Films that contain nitrogen and their band gap, ionisation energy and surface energy

The table lists 6 films that contain nitrogen. For each one it gives the band gap, ionisation energy and surface energy. All values were calculated with r2SCAN in the unnamed code.

```
crystal	crystal structure	film	band gap (eV)	ionisation energy (eV)	surface energy (J/m²)
YSc2N3(001)	Immm	19.5 Å	0.2	3.7	3.1
AlN(10-10)	wurtzite	8.1 Å	3.1	5.8	2.4
ScN(110)	zinc blende	6.8 Å	1.9	3.7	1.7
InN(10-10)	wurtzite	15.3 Å	0.3	5.2	1.4
Y2ScInN4(100)	I-4m2	7.2 Å	1.5	3.7	1.1
Hf2CN4(10-11)	P-3m1	14.2 Å	3.0	5.7	1.0
```

- Of all crystals in the table, AlN(10-10) has the largest band gap (3.1 eV). YSc2N3(001) has the smallest band gap (0.2 eV).
- As a rule, a larger band gap comes with a higher ionisation energy. There may be exceptions.
- Compare ScN(110) (band gap 1.9 eV, ionisation energy 3.7 eV) with InN(10-10) (band gap 0.3 eV, ionisation energy 5.2 eV). ScN(110) has the larger band gap, yet the lower ionisation energy.